## Crystals of three elements: mean nearest-neighbour distance, Young's modulus, Debye temperature and longitudinal speed of sound

Let's start with the table. It has 9 crystals of three elements, and the mean nearest-neighbour distance, Young's modulus, Debye temperature and longitudinal speed of sound for each come from calculations with PBEsol in GPAW 26.7.0.

```
crystal      structure  mean nearest-neighbour distance (Å)  Young's modulus (GPa)  elastic Debye temperature (K)  longitudinal speed of sound (km/s)
ZnTeO4           F-43m                                 1.82                     23                          195.6                                5.24
LiMg2Ag3         P-3m1                                 2.78                     67                          261.7                                4.00
InNiBi    half-Heusler                                 2.74                     79                          207.7                                3.54
Al2AsP            P3m1                                 2.40                    104                          434.0                                6.61
LuTi3H8          Pm-3m                                 1.93                    110                          444.6                                5.67
Si2SnC           I-42d                                 2.11                    172                          498.2                                6.68
AlInO3             R3m                                 1.94                    230                          586.7                                7.40
TaNbC2             P-6                                 2.16                    238                          427.2                                6.05
Hf3TaC4          Pm-3m                                 2.28                    508                          574.4                                6.49
```

So longitudinal speed of sound and Debye temperature tend to rise together, and a higher longitudinal speed of sound generally means a higher Debye temperature. If you compare ZnTeO4 with LiMg2Ag3, it goes against the trend. ZnTeO4 has the higher longitudinal speed of sound (5.24 km/s against 4.00 km/s), and still its Debye temperature (195.6 K) is lower than that of LiMg2Ag3 (261.7 K). For longitudinal speed of sound, the two ends are AlInO3 at 7.40 km/s and InNiBi at 3.54 km/s.